Outward shift of the neighbours and maximum shift of a host atom for a set of aluminium vacancies

Below are 8 aluminium vacancies. Their outward shift of the neighbours and maximum shift of a host atom come from r2SCAN calculations run in VASP.

| crystal | crystal structure | defect | mean outward shift of neighbours (Å) | max. shift of a host atom (Å) |
|---|---|---|---|---|
| AlInSbP | R3m | Al vacancy, cell of 27 atoms | -0.31 | 0.38 |
| Al3SbAsP | P3m1 | Al vacancy (next to 1 As and 3 Sb), cell of 23 atoms | -0.25 | 0.30 |
| Al4Sb2AsP | R3m | Al vacancy (next to 1 P and 3 Sb), cell of 31 atoms | -0.20 | 0.30 |
| Al4BAs5 | R3m | Al vacancy (site 4 of 4), cell of 29 atoms | -0.21 | 0.25 |
| AlInAsP | Cm | Al vacancy (next to 1 As and 3 P), cell of 35 atoms | 0.00 | 0.24 |
| Al3GaSb2As2 | Pm | Al vacancy (site 3 of 3), cell of 31 atoms | -0.15 | 0.19 |
| AlN | wurtzite | Al vacancy, cell of 35 atoms | 0.19 | 0.19 |
| Al10WMo | P312 | Al vacancy (site 5 of 5), cell of 35 atoms | -0.02 | 0.14 |

Sorting by outward shift of the neighbours roughly sorts by maximum shift of a host atom as well, but in the opposite direction. The Al vacancy in AlInAsP and the Al vacancy in Al3GaSb2As2 go the other way. Although the outward shift of the neighbours of the Al vacancy in AlInAsP is larger (0.00 Å versus -0.15 Å), its maximum shift of a host atom of 0.24 Å is larger than the 0.19 Å found for the Al vacancy in Al3GaSb2As2. Split by whether they contain antimony, the crystals give mean outward shifts of the neighbours of -0.23 Å (the 4 that do) and -0.01 Å (the rest). The largest outward shift of the neighbours in the set belongs to the Al vacancy in AlN at 0.19 Å, the smallest to the Al vacancy in AlInSbP at -0.31 Å.